Substitution energy and change in volume per atom of point defects in crystals that contain mercury

The table below lists substitution energy and change in volume per atom for 14 point defects in crystals that contain mercury, all calculated with PET-MAD-S 1.6 in UPET.

| crystal | crystal structure | defect | substitution energy (eV) | change in volume (%) |
|---|---|---|---|---|
| CuAgHgSnS4 | I-4 | Bi-doped, cell of 32 atoms | 1.198 | 1.58 |
| Cd5HgO6 | C2/m | Au-doped, cell of 36 atoms | 3.064 | 1.39 |
| Cd2Hg2SeS3 | R3m | Sb-doped, cell of 32 atoms | 1.063 | 1.25 |
| Hg4Se3S | P3m1 | As-doped, cell of 32 atoms | 0.957 | 0.64 |
| InHgPt | P3m1 | Cd-doped, cell of 36 atoms | 0.410 | -0.05 |
| HgTe | zinc blende | Sb-doped, cell of 32 atoms | 0.951 | -0.17 |
| MgCdHgS3 | P3m1 | In-doped, cell of 24 atoms | -0.927 | -0.20 |
| Ga2HgTe4 | I-4 | Zn-doped, cell of 35 atoms | 0.284 | -0.39 |
| Ag5HgSn2 | Pm | In-doped, cell of 32 atoms | -0.330 | -0.41 |
| Zn4HgTe5 | I-4 | Ga-doped, cell of 40 atoms | -0.251 | -0.57 |
| Cd3HgSe4 | P3m1 | Al-doped, cell of 32 atoms | -0.438 | -1.17 |
| Cu2HgSnTe4 | I-42m | Zn-doped, cell of 32 atoms | -0.680 | -1.36 |
| CdHgS2 | R3m | Al-doped, cell of 28 atoms | -1.137 | -1.89 |
| Cu2HgSiSe4 | I-4 | B-doped, cell of 32 atoms | 1.049 | -2.41 |

Au-doped Cd5HgO6 comes out with the highest substitution energy, 3.064 eV. The lowest substitution energy belongs to Al-doped CdHgS2, at -1.137 eV. There is a general tendency for a higher substitution energy to come with a larger change in volume per atom.

Not every pair follows it. For B-doped Cu2HgSiSe4 the substitution energy is 1.049 eV and for In-doped MgCdHgS3 it is -0.927 eV, but the change in volume per atom of B-doped Cu2HgSiSe4 (-2.41 %) is smaller than that of In-doped MgCdHgS3 (-0.20 %). Sb-doped Cd2Hg2SeS3 and B-doped Cu2HgSiSe4 sit side by side in substitution energy, at 1.063 eV and 1.049 eV, but come apart in change in volume per atom, at 1.25 % and -2.41 %. All defects here are neutral. Their energies refer to atoms exchanged with the pure elements.